# Volume per atom and formation energy for crystals of space group P6/mmm: calculated values

The table below gives the volume per atom and formation energy of 13 crystals of space group P6/mmm, as calculated with r2SCAN in VASP. The mean atomic mass is listed for reference. It follows from the formula and is not a result of the calculations.

\begin{tabular}{lrrr}
\hline
crystal & volume per atom (Å³) & formation energy (eV/atom) & mean atomic mass (u) \\
\hline
ZnN2 & 13.6 & 0.265 & 31 \\
HfC2 & 9.6 & 0.729 & 68 \\
WSi2 & 13.7 & 0.436 & 80 \\
WS2O & 22.7 & -0.832 & 66 \\
Cu3W4 & 13.9 & 0.334 & 132 \\
YNb6Sn6 & 21.3 & -0.362 & 105 \\
Nb4Cu3 & 15.2 & 0.021 & 80 \\
BaSrPt10 & 19.1 & -0.578 & 181 \\
LiInC12 & 11.7 & -0.025 & 19 \\
YV6Sn6 & 18.5 & -0.259 & 85 \\
Ag2Hg & 19.1 & 0.106 & 139 \\
HfCo6Ge6 & 12.8 & -0.196 & 74 \\
MgMn6Ge6 & 14.3 & -0.142 & 61 \\
\hline
\end{tabular}

The volume per atom is largest for WS2O (22.7 Å³) and smallest for HfC2 (9.6 Å³). A tendency can be seen for the volume per atom to be smaller where the formation energy is higher. Against this tendency, Cu3W4 has a higher formation energy than LiInC12 (0.334 eV/atom against -0.025 eV/atom) and still a larger volume per atom (13.9 Å³ against 11.7 Å³).